### Computed mean nearest-neighbour distance, maximum zone-centre phonon frequency without LO shift, formation energy and minimum optical phonon frequency for crystals that contain oxygen

The table below collects the mean nearest-neighbour distance, maximum zone-centre phonon frequency without LO shift, formation energy and minimum optical phonon frequency for 8 crystals that contain oxygen, computed with SevenNet-l3i5 in SevenNet 0.13.0.

| crystal | mean nearest-neighbour distance (Å) | max. phonon at Γ, no LO shift (cm⁻¹) | formation energy (eV/atom) | min. optical phonon at Γ (cm⁻¹) |
|---|---|---|---|---|
| LaLuGa2O6 (I-42m) | 2.056 | 704 | -2.6240 | -193 |
| HfTi2PbO6 (R32) | 2.030 | 568 | -2.5003 | -199 |
| HfSiO4 (C2) | 1.758 | 1123 | -3.0086 | 16 |
| Hf3NbO8 (Pmm2) | 2.051 | 680 | -3.1742 | 51 |
| Ga2SiGeO7 (Cm) | 1.728 | 1008 | -1.9881 | -36 |
| LuAl2GaO6 (P4/mmm) | 1.976 | 881 | -2.3529 | -349 |
| ScAgSO (I-4m2) | 2.345 | 422 | -1.4096 | -298 |
| TiSn3O6 (P4/mmm) | 2.144 | 737 | -1.7120 | -220 |

Nothing in the table has a formation energy above that of ScAgSO, -1.4096 eV/atom, or below that of Hf3NbO8, -3.1742 eV/atom. There's a trend here: go to a higher formation energy and the minimum optical phonon frequency tends to be lower. One exception is Ga2SiGeO7 against HfTi2PbO6: Ga2SiGeO7 has the higher formation energy (-1.9881 eV/atom against -2.5003 eV/atom), yet its minimum optical phonon frequency is higher, -36 cm⁻¹ against -199 cm⁻¹. So look at the table of phonon frequencies here. Whenever you see a negative number, read it as an imaginary frequency. That tells us the structure isn't stable in this form. These are calculations, so they do not show whether every crystal here can be made. A few exist only on paper.